# Calculated outward shift of the neighbours, gap between filled and empty levels and defect formation energy of point defects in crystals that contain oxygen

Listed: outward shift of the neighbours, gap between filled and empty levels and defect formation energy of 10 point defects in crystals that contain oxygen, computed with PBE in the unnamed code.

```
crystal    crystal structure                                      defect  mean outward shift of neighbours (Å)  gap between filled and empty levels (eV)  defect formation energy (eV)
TiSiO4                    P2   O vacancy (site 6 of 6), cell of 35 atoms                                  -0.3                                      2.34                           5.4
Al4Bi2O9                Pbam   O vacancy (site 3 of 4), cell of 29 atoms                                   0.0                                      1.53                           4.7
ZnSiO3                   R-3         Si-on-Zn antisite, cell of 40 atoms                                  -0.1                                      1.27                           2.3
TiO2                  P3_121                Ti vacancy, cell of 26 atoms                                   0.0                                      0.32                           5.0
HgSnCO                   R3m                 C vacancy, cell of 63 atoms                                   0.0                                      0.15                           0.0
HfZn2SnO6                 R3  Zn vacancy (site 2 of 2), cell of 39 atoms                                   0.2                                      0.07                           5.1
GeSnO4                P2_1/c                Sn vacancy, cell of 35 atoms                                   0.1                                      0.00                          10.8
CsNaH2O2                  Pm                Na vacancy, cell of 47 atoms                                   1.2                                      0.00                           2.9
Ba3Zr2O7              I4/mmm                Zr vacancy, cell of 23 atoms                                   0.1                                      0.00                          15.6
MgZnO2                 P-4m2                Mg vacancy, cell of 31 atoms                                   0.2                                      0.00                           8.0
```

Where the gap between filled and empty levels is larger, the outward shift of the neighbours is usually smaller. Against this trend, the outward shift of the neighbours of the Zn vacancy in HfZn2SnO6 (0.2 Å) is larger than that of the Sn vacancy in GeSnO4 (0.1 Å), even though the gap between filled and empty levels of the Zn vacancy in HfZn2SnO6 (0.07 eV) is larger than that of the Sn vacancy in GeSnO4 (0.00 eV).